### Calculated substitution energy and maximum gap near the Fermi level for point defects in crystals that contain oxygen

The following table gives calculated substitution energy and maximum gap near the Fermi level for 10 point defects in crystals that contain oxygen. The calculations used PBE and were carried out with VASP.

| crystal | crystal structure | defect | substitution energy (eV) | max. gap near the Fermi level (eV) |
|---|---|---|---|---|
| Zn2GeSnO6 | R3 | Si-doped, cell of 40 atoms | -2.469 | 1.263 |
| AlGaIn2O6 | P-6m2 | Si-doped, cell of 30 atoms | -0.832 | 1.442 |
| BaSrTi2O6 | P4mm | Zr-doped, cell of 30 atoms | -0.700 | 1.847 |
| MgZn2O3 | Cmc2_1 | Ga-doped, cell of 24 atoms | 0.080 | 1.363 |
| Y2O3 | P-3m1 | Sc-doped, cell of 45 atoms | 0.389 | 4.098 |
| SiGeN2O | Cm | Al-doped, cell of 30 atoms | 1.518 | 3.141 |
| ScAlO3 | R3c | Mg-doped, cell of 40 atoms | 3.182 | 4.574 |
| Li2HfWO6 | R3 | Pb-doped, cell of 40 atoms | 4.186 | 2.100 |
| ZrHfSi2O8 | I-4 | Ga-doped, cell of 24 atoms | 4.612 | 4.295 |
| YScTa2O8 | P2 | N-doped, cell of 24 atoms | 5.297 | 2.672 |

The substitution energy and the maximum gap near the Fermi level broadly increase together: where the substitution energy is higher, the maximum gap near the Fermi level is usually larger. One case that departs from this is Pb-doped Li2HfWO6, whose substitution energy of 4.186 eV exceeds the 0.389 eV of Sc-doped Y2O3, while its maximum gap near the Fermi level of 2.100 eV is smaller than the 4.098 eV of Sc-doped Y2O3. Of the crystals listed, Mg-doped ScAlO3 has the largest maximum gap near the Fermi level (4.574 eV) and Si-doped Zn2GeSnO6 the smallest (1.263 eV).

Each defect is neutral. The reference for its energy is the exchange of atoms with the pure elements.